### Calculated gap between filled and empty levels and maximum atomic spin moment for point defects in crystals that contain oxygen

This memo covers 10 point defects in crystals that contain oxygen. For each, gap between filled and empty levels and maximum atomic spin moment were calculated with LDA, using CP2K. Structures were not relaxed in these runs. They had been relaxed earlier with PBEsol.

```
crystal	crystal structure	defect	gap between filled and empty levels (eV)	max. spin moment of an atom (μB)
MgV2O6	C2/m	P-doped, cell of 54 atoms	0.041	0.7
NaScO2	R-3m	Pb-doped, cell of 28 atoms	0.105	0.4
Sc2SnPbO6	R3	Sc vacancy (site 2 of 2), cell of 29 atoms	0.048	0.3
YClO	P4/nmm	Se-doped, −1.5% biaxial strain in the (001) plane, cell of 24 atoms	0.000	0.7
FePO3	R3m	Fe vacancy, cell of 39 atoms	0.000	3.9
Sc2GaInO6	R3	Zn-doped, cell of 40 atoms	0.000	0.1
TiO2	I4_1/amd	O vacancy, cell of 29 atoms	0.000	0.0
MgTiO3	R-3	Ti-on-Mg antisite, cell of 40 atoms	0.000	0.8
ScGaBi2O6	R3	Ge-doped, cell of 40 atoms	0.505	0.5
Ni2SiO4	spinel	Sn-doped, cell of 28 atoms	0.186	1.5
```

There is no clear trend between the gap between filled and empty levels and the maximum atomic spin moment here.